Below are ionisation energy, minimum direct gap and electron affinity of 9 films with (010) faces that contain oxygen, all computed with SCAN in VASP. All crystal structures had first been relaxed with PBE.

```
crystal,crystal structure,film,ionisation energy (eV),minimum direct gap (eV),electron affinity (eV)
TiSiO4(010),Cmmm,15.9 Å,7.891,1.25,6.6
GeSnO4(010),Cmmm,10.0 Å,7.534,1.17,6.4
TiSnO4(010),Cmmm,10.1 Å,7.499,1.93,5.6
NbVO5(010),Cm,5.6 Å,7.532,2.43,5.2
Si4SeO7(010),–,"9 Å, Se at the surface",5.955,1.03,4.9
SiO2(010),Pna2_1,14.2 Å,8.434,4.17,4.3
Si2N2O(010),Cmc2_1,11.1 Å,6.876,3.61,3.4
PbCO3(010),Pnma,5.2 Å,6.978,4.15,2.9
NaAlO2(010),Pna2_1,3.5 Å,5.580,3.05,2.5
```

A larger electron affinity tends to go with a smaller minimum direct gap. Against this tendency, the electron affinity of SiO2(010) exceeds that of NaAlO2(010) (4.3 eV against 2.5 eV), while its minimum direct gap is larger: 4.17 eV against 3.05 eV.

TiSiO4(010) likewise runs against the trend. Its electron affinity of 6.6 eV is larger than the 4.9 eV of Si4SeO7(010), while its minimum direct gap of 1.25 eV is larger than the 1.03 eV of Si4SeO7(010). Of all entries, TiSiO4(010) has the largest electron affinity (6.6 eV) and NaAlO2(010) the smallest (2.5 eV).